# Maximum zone-centre phonon frequency without LO shift, minimum optical phonon frequency, volume per atom and density for a set of crystals that contain tin

Here we compare 18 crystals that contain tin. For each one the table gives the maximum zone-centre phonon frequency without LO shift, minimum optical phonon frequency, volume per atom and density. The values come from LDA calculations in CP2K.

| crystal | structure | max. phonon at Γ, no LO shift (cm⁻¹) | min. optical phonon at Γ (cm⁻¹) | volume per atom (Å³) | density (g/cm³) |
|---|---|---|---|---|---|
| SnPbSe2 | P4/nmm | 132.7 | 19.6 | 26.3 | 7.65 |
| Si3Ge6SnPb2 | P31m | 353.7 | 46.1 | 24.3 | 5.99 |
| SnSe | P4/nmm | 134.2 | 51.8 | 26.0 | 6.32 |
| SnPbBi2O6 | R-3 | 591.9 | 66.7 | 15.6 | 8.92 |
| SiSn | P6_3mc | 360.1 | 37.4 | 25.8 | 4.72 |
| SiSn | wurtzite | 356.2 | 50.8 | 25.9 | 4.71 |
| ZnSnTeSe | Pm | 232.0 | 42.1 | 27.3 | 5.94 |
| CdSn2PbS4 | C2/m | 240.6 | 59.0 | 22.7 | 6.27 |
| Si2GeSn | Pmm2 | 458.8 | 82.4 | 23.1 | 4.46 |
| Si6SnC | R3m | 579.4 | 104.2 | 18.1 | 3.43 |
| Ni3Sn2Bi2 | Cm | 222.8 | 78.6 | 18.4 | 10.71 |
| Cd3SnTeSe3 | P4mm | 165.5 | 30.4 | 24.0 | 7.09 |
| ZrTiSn2O6 | P4mm | 845.0 | -78.1 | 13.0 | 6.06 |
| SnTe2 | CdI2 type | 147.3 | 106.7 | 29.9 | 6.93 |
| TiSnTeS3 | P3m1 | 356.8 | 28.2 | 21.8 | 4.95 |
| SiSn2C | P-4m2 | 508.0 | 94.9 | 20.2 | 5.71 |
| SnSiO4 | F-43m | 1085.3 | -140.6 | 21.5 | 2.71 |
| CuSnO2 | P4/nmm | 581.3 | 19.5 | 13.8 | 6.44 |

The volume per atom ranges from 13.0 Å³ for ZrTiSn2O6 to 29.9 Å³ for SnTe2. Crystals with a larger volume per atom mostly have a lower maximum zone-centre phonon frequency without LO shift. An exception is SiSn (P6_3mc) against Ni3Sn2Bi2. Its volume per atom is larger (25.8 Å³ against 18.4 Å³), yet its maximum zone-centre phonon frequency without LO shift is higher (360.1 cm⁻¹ against 222.8 cm⁻¹). TiSnTeS3 and SnSiO4 have nearly the same volume per atom, 21.8 Å³ and 21.5 Å³. Their maximum zone-centre phonon frequency without LO shift differs clearly: 356.8 cm⁻¹ against 1085.3 cm⁻¹. Negative phonon frequencies in the table signal imaginary modes. An imaginary mode shows that this form of the structure is not stable.